Point defects in crystals that contain magnesium compared by outward shift of the neighbours, maximum shift of a host atom and gap between filled and empty levels

The outward shift of the neighbours, maximum shift of a host atom and gap between filled and empty levels of 9 point defects in crystals that contain magnesium were calculated with VASP at the PBEsol level and are collected in the table.

```
crystal,crystal structure,defect,mean outward shift of neighbours (Å),max. shift of a host atom (Å),gap between filled and empty levels (eV)
Mg2Zn3O5,Cm,"Zn-on-Mg antisite (site 1 of 2), cell of 30 atoms",0.009,0.017,1.36
MgZnO2,P-6m2,"Zn-on-Mg antisite, cell of 32 atoms",0.018,0.041,1.12
CaMg2I6,–,"Mg vacancy, sheet, cell of 26 atoms",-0.099,2.026,1.28
MgZnSi2O6,R3,"Zn-on-Mg antisite, cell of 40 atoms",0.016,0.024,4.41
MgZn3SeS3,R3m,"Zn vacancy (next to 3 S and 1 Se), cell of 31 atoms",-0.071,0.289,0.00
Mg3Zn3Cd2Se8,Cmm2,"Mg-on-Cd antisite (site 1 of 2), cell of 32 atoms",-0.056,0.067,1.52
MgSe,zinc blende,"Mg vacancy, cell of 31 atoms",-0.071,0.071,0.00
MgZn4SeS4,R3m,"S vacancy (site 4 of 4), cell of 29 atoms",-0.218,0.567,1.46
MgZnGa4O8,F-43m,"Zn-on-Ga antisite, cell of 28 atoms",0.051,0.057,0.00
```

The largest outward shift of the neighbours belongs to the Zn-on-Ga antisite in MgZnGa4O8 (0.051 Å), the smallest outward shift of the neighbours to the S vacancy in MgZn4SeS4 (-0.218 Å). On the whole, the maximum shift of a host atom is smaller where the outward shift of the neighbours is larger. Not every pair fits. The Zn-on-Ga antisite in MgZnGa4O8 has an outward shift of the neighbours of 0.051 Å and the Zn-on-Mg antisite in Mg2Zn3O5 one of 0.009 Å, yet the maximum shift of a host atom of the Zn-on-Ga antisite in MgZnGa4O8 (0.057 Å) is larger than that of the Zn-on-Mg antisite in Mg2Zn3O5 (0.017 Å).